**Table of Fermi velocity and mean nearest-neighbour distance for crystals of two elements**

GPAW 26.7.0 was used to calculate the Fermi velocity and mean nearest-neighbour distance of 8 crystals of two elements with PBE+D3(BJ), and the results were entered in the table.

\begin{tabular}{lrrr}
\hline
crystal & structure & mean Fermi velocity (×10⁵ m/s) & mean nearest-neighbour distance (Å) \\
\hline
TaS2 & R3m & 2.8 & 2.468 \\
ZrCl & R-3m & 2.1 & 2.618 \\
NaS2 & CdI2 type & 3.6 & 2.637 \\
Li3Au & Fm-3m & 7.2 & 2.653 \\
GaSe & NiAs type & 8.8 & 2.741 \\
Li3Hg & Fm-3m & 8.2 & 2.756 \\
TaTe2 & R-3m & 5.1 & 2.785 \\
AlSn & C2/m & 9.6 & 2.811 \\
\hline
\end{tabular}

AlSn showed the largest mean nearest-neighbour distance in the table (2.811 Å), while the smallest mean nearest-neighbour distance, 2.468 Å, was found for TaS2. The crystals with the higher Fermi velocity generally also had the larger mean nearest-neighbour distance. Not every crystal followed this tendency. GaSe, with a Fermi velocity of 8.8 ×10⁵ m/s, had a higher Fermi velocity than TaTe2 (5.1 ×10⁵ m/s), yet its mean nearest-neighbour distance of 2.741 Å was smaller than the 2.785 Å of TaTe2.